Point defects in crystals that contain oxygen: calculated maximum shift of a host atom and outward shift of the neighbours

This table gives the maximum shift of a host atom and outward shift of the neighbours of 8 point defects in crystals that contain oxygen. Every value was computed with RPBE using SIESTA 5.4.2.

\begin{tabular}{lrrrr}
\hline
crystal & crystal structure & defect & max. shift of a host atom (Å) & mean outward shift of neighbours (Å) \\
\hline
In5CuO8 & F-43m & In vacancy (6-fold site), cell of 27 atoms & 1.04 & 0.282 \\
Sr2ZrSnO6 & I4/m & Sr vacancy, cell of 29 atoms & 0.29 & 0.141 \\
CaCdH4O4 & – & H vacancy (site 2 of 2), sheet, cell of 19 atoms & 0.14 & 0.112 \\
TaNbO5 & Pmm2 & Nb-on-Ta antisite (5-fold site), cell of 28 atoms & 0.01 & 0.004 \\
Zr3HfO8 & Amm2 & O vacancy (site 3 of 6), cell of 23 atoms & 0.09 & -0.062 \\
HfGeSn2O8 & Cmm2 & O vacancy (site 3 of 4), cell of 23 atoms & 0.68 & -0.161 \\
Ta2O5 & Pbam & O vacancy (site 3 of 3), cell of 27 atoms & 0.42 & -0.275 \\
Si5P6O25 & R-3 & O vacancy (site 3 of 5), cell of 35 atoms & 0.41 & -0.406 \\
\hline
\end{tabular}

Values of outward shift of the neighbours range from -0.406 Å for the O vacancy in Si5P6O25 up to 0.282 Å for the In vacancy in In5CuO8. Between outward shift of the neighbours and maximum shift of a host atom, the table shows no evident link.